### Survey of formation energy and elastic constant C44 across crystals of two elements

Calculations with revTPSS in VASP 6.6.1 provided the formation energy and elastic constant C44 of 7 crystals of two elements, which are presented in the following table.

| crystal | structure | formation energy (eV/atom) | C44 (GPa) |
|---|---|---|---|
| ScN | rock salt | -2.012 | 166.5 |
| ZrN | rock salt | -1.870 | 115.6 |
| HfN | rock salt | -1.864 | 116.4 |
| PbSe | rock salt | -0.563 | 15.8 |
| PbS | rock salt | -0.542 | 17.7 |
| PbTe | rock salt | -0.387 | 13.4 |
| GeSn | zinc blende | 0.019 | 36.8 |

For most pairs of crystals in the table, the one with the higher elastic constant C44 has the lower formation energy. An exception is GeSn. Its elastic constant C44 (36.8 GPa) is higher than that of PbSe (15.8 GPa), yet its formation energy, 0.019 eV/atom, is higher than the -0.563 eV/atom of PbSe. The 3 crystals that contain nitrogen have a mean elastic constant C44 of 132.8 GPa, compared with 20.9 GPa for the remaining ones.